This table contains 13 crystals of space group F-43m with their maximum lasting d-shell moment and maximum instantaneous d-shell moment, calculated with PBEsol+DMFT in w2dynamics 1.1.5 on the bands of Quantum ESPRESSO 7.5. The calculations use structures previously relaxed with PBEsol. The calculations assume a paramagnet at 600 K. The column for mean atomic mass is computed from the formula alone.

```
crystal   max. lasting moment of a d shell (μB)  mean atomic mass (u)  max. instantaneous moment of a d shell (μB)
Li2GaRh                                   0.028                    47                                        1.087
SrTiGaIr                                  0.051                    99                                        1.673
TiMnRhGe                                  0.125                    70                                        1.796
TaNbCo4                                   0.230                    85                                        1.746
ZrTaV4                                    0.283                    79                                        1.894
CrFeCoGe                                  2.249                    60                                        2.813
Mn2AlCo                                   2.379                    49                                        2.846
Fe2CoGe                                   2.458                    61                                        2.683
Mn2GaCo                                   2.586                    60                                        2.984
MgMn2Co                                   3.195                    48                                        3.430
MnFeRhSi                                  3.376                    60                                        3.571
Mn2CdCo                                   3.382                    70                                        3.568
MnCoRhGe                                  3.644                    72                                        3.784
```

Maximum instantaneous d-shell moment ranges from 1.087 μB for Li2GaRh to 3.784 μB for MnCoRhGe. Crystals with a larger maximum instantaneous d-shell moment tend to have a larger maximum lasting d-shell moment. One exception: maximum instantaneous d-shell moment is 1.796 μB for TiMnRhGe and 1.746 μB for TaNbCo4, while maximum lasting d-shell moment is 0.125 μB for TiMnRhGe and 0.230 μB for TaNbCo4, so the maximum lasting d-shell moment of TiMnRhGe is smaller despite its larger maximum instantaneous d-shell moment. For the 7 entries that contain manganese, the mean maximum instantaneous d-shell moment is 3.140 μB. It is 1.983 μB for all other entries.